# Exercise: band gap, density and lattice parameter a for a set of crystals with the cubic perovskite structure

For this exercise we take 7 crystals with the cubic perovskite structure and tabulate their band gap, density and lattice parameter a. Every value was calculated with rev-vdW-DF2, using VASP 6.6.1.

```
crystal	band gap (eV)	density (g/cm³)	a (Å)
BaMoO3	0.00	7.040	4.0482
MnBiO3	0.00	8.910	3.8738
MoPbO3	0.00	9.100	4.0016
LaMnO3	0.00	6.951	3.8658
PbTiO3	1.63	8.194	3.9454
LaScO3	2.84	5.790	4.0512
BaZrO3	3.16	6.139	4.2136
```

No crystal in the table exceeds the lattice parameter a of BaZrO3, which is 4.2136 Å, and none falls below that of LaMnO3, which is 3.8658 Å. The band gap and the lattice parameter a broadly rise together: the crystals with a larger band gap are, for the most part, those with a larger lattice parameter a. Compare PbTiO3 with BaMoO3: PbTiO3 has the larger band gap, 1.63 eV as against 0.00 eV, and yet its lattice parameter a (3.9454 Å) is smaller than that of BaMoO3 (4.0482 Å).